Here are 20 point defects in crystals that contain lithium with their defect formation energy and maximum shift of a host atom. The values come from SevenNet-0 calculations run in SevenNet.

```
crystal,crystal structure,defect,defect formation energy (eV),max. shift of a host atom (Å)
Li3Sb,Fm-3m,"Li vacancy (next to 8 Li), cell of 31 atoms",0.59,0.13
RbLiSe,P4/nmm,"H interstitial, cell of 25 atoms",1.75,0.07
Na2LiSbO4,P-6m2,"Li-on-Na antisite, −1% biaxial strain in the (0001) plane, cell of 32 atoms",-0.31,0.21
Na2LiF3,P-3m1,"Na vacancy, cell of 23 atoms",5.33,0.17
KLiTa2O6,R3,"K interstitial, cell of 31 atoms",-0.14,3.84
KLiTe,P4/nmm,"O interstitial, −1% biaxial strain in the (001) plane, cell of 25 atoms",-1.14,0.48
Li6ZnCl8,Fm-3m,"Zn-on-Li antisite, cell of 30 atoms",2.24,0.12
Li2TaNbO6,R3,"Ta-on-Li antisite (site 1 of 2), cell of 40 atoms",1.89,0.17
LiCl,rock salt,"H interstitial, cell of 33 atoms",2.13,0.28
Li5Bi,R32,"Li vacancy (next to 3 Bi and 9 Li), cell of 23 atoms",0.06,0.12
LiC6,P6/mmm,"O interstitial, cell of 43 atoms",0.30,0.68
Li4TiO4,Cmcm,"O vacancy (site 2 of 2), cell of 35 atoms",6.36,0.32
LiHS,Pmc2_1,"S vacancy (site 2 of 2), cell of 23 atoms",2.26,1.40
CsLiSO4,P6_3,"O interstitial, cell of 29 atoms",1.96,0.68
LiAl2Ni,Heusler,"Li vacancy, cell of 31 atoms",0.27,0.12
LiAlO2,R-3m,"Li vacancy, −0.75% biaxial strain in the (0001) plane, cell of 27 atoms",4.24,0.07
Li2ZnPd4Sn,R-3m,"Sn-on-Zn antisite, cell of 32 atoms",-0.35,0.10
LiZn2Ru,Heusler,"Ru-on-Li antisite, cell of 32 atoms",0.71,0.03
LiMnAs,P4/nmm,"C interstitial, cell of 25 atoms",0.98,0.56
Li2PdH4,I4/mmm,"Pd-on-Li antisite, cell of 28 atoms",0.56,0.39
```

Comparing the defect formation energy with the maximum shift of a host atom across the table, there is no clear pattern. Of all the crystals listed, the K interstitial in KLiTa2O6 has the largest maximum shift of a host atom and the Ru-on-Li antisite in LiZn2Ru the smallest maximum shift of a host atom: 3.84 Å and 0.03 Å, respectively. The defects are neutral, and their energies refer to atoms exchanged with the pure elements.